**Computed change in volume per atom and maximum gap near the Fermi level for a set of antimony-doped crystals**

We start with 7 antimony-doped crystals. Their change in volume per atom and maximum gap near the Fermi level were calculated with LDA in CP2K, and the table shows the results.

| crystal | crystal structure | defect | change in volume (%) | max. gap near the Fermi level (eV) |
|---|---|---|---|---|
| Mg2Ge | antifluorite | Sb-doped, cell of 24 atoms | 2.659 | 0.274 |
| SiC | P3m1 | Sb-doped, cell of 40 atoms | 2.314 | 1.771 |
| SiGe2 | I-4m2 | Sb-doped, cell of 30 atoms | 1.527 | 0.505 |
| Si7Ge | P2_1/m | Sb-doped, cell of 32 atoms | 1.456 | 0.234 |
| Si | Cmcm | Sb-doped, cell of 36 atoms | 1.397 | 0.295 |
| MoSeS | P-3m1 | Sb-doped, cell of 36 atoms | 1.224 | 0.287 |
| Si3Ge4Sn | Amm2 | Sb-doped, −2% biaxial strain in the (001) plane, cell of 32 atoms | -0.307 | 0.277 |

The change in volume per atom ranges from -0.307 % for Sb-doped Si3Ge4Sn up to 2.659 % for Sb-doped Mg2Ge. In this table the change in volume per atom and the maximum gap near the Fermi level show no clear relation to each other.